This table holds net spin moment per atom and degree of spin polarisation near the Fermi level of 7 crystals of space group C2/m. None of it is measured. I calculated everything with LDA (VWN) in FLEUR. All structures had been relaxed with PBEsol first. The mean atomic mass is not computed. I derived it from the formula.

| crystal | net moment per atom (μB) | degree of spin polarisation (%) | mean atomic mass (u) |
|---|---|---|---|
| Co3Pt2 | 1.165 | 54.5 | 113 |
| Ta4Cr2N3 | 0.104 | 3.3 | 97 |
| Co5Ir | 1.204 | 24.2 | 81 |
| Co3Pd2 | 1.181 | 71.5 | 78 |
| Co5Ru | 1.105 | 17.3 | 66 |
| Co3Ni2 | 1.213 | 67.3 | 59 |
| Fe2Co3 | 1.821 | 7.8 | 58 |

The net spin moment per atom ranges from 0.104 μB for Ta4Cr2N3 to 1.821 μB for Fe2Co3. A larger net spin moment per atom tends to go with a lower mean atomic mass, though not in every case. Compare Co5Ir and Co5Ru. The net spin moment per atom of Co5Ir is larger (1.204 μB against 1.105 μB), but its mean atomic mass, 81 u, is higher than that of Co5Ru, 66 u. The net spin moment per atom decreases steadily along Co3Ni2 1.213 μB, Co3Pd2 1.181 μB, Co3Pt2 1.165 μB, where only one element changes, down its group. The net spin moment per atom hardly differs between Co3Pt2 (1.165 μB) and Co3Pd2 (1.181 μB). The mean atomic mass does: 113 u against 78 u.